### Values of density and mean nearest-neighbour distance in crystals of space group Cm

What follows is a table of density and mean nearest-neighbour distance for 7 crystals of space group Cm, computed with MACE-MPA-0 in MACE 0.3.16. The mean atomic mass column did not need any calculation, since it comes straight from the chemical formula.

```
crystal       density (g/cm³)  mean atomic mass (u)  mean nearest-neighbour distance (Å)
Al2SiSnO7               4.091                    28                                 1.74
Li3AlGa2O6              3.567                    24                                 1.81
BaSrTiPbO6              6.741                    58                                 2.14
LaY2Sc3O9               4.988                    40                                 2.14
Al2Ga2InAsP4            3.759                    51                                 2.41
Li2HgSiTeSe3            4.787                    76                                 2.45
Bi3SbTe3Se3             6.822                   137                                 2.96
```

Of the crystals in the table, Bi3SbTe3Se3 has the largest mean nearest-neighbour distance (2.96 Å) and Al2SiSnO7 the smallest mean nearest-neighbour distance (1.74 Å). On the whole, the mean nearest-neighbour distance goes up with the mean atomic mass: where the mean atomic mass is higher, the mean nearest-neighbour distance is mostly larger too. The tendency does not hold for Al2SiSnO7 and Li3AlGa2O6. Although Al2SiSnO7 has a higher mean atomic mass (28 u against 24 u), its mean nearest-neighbour distance (1.74 Å) is smaller than that of Li3AlGa2O6 (1.81 Å).

Keep in mind that calculations like these don't tell us whether all of these crystals can actually be made. Some of them exist only on paper.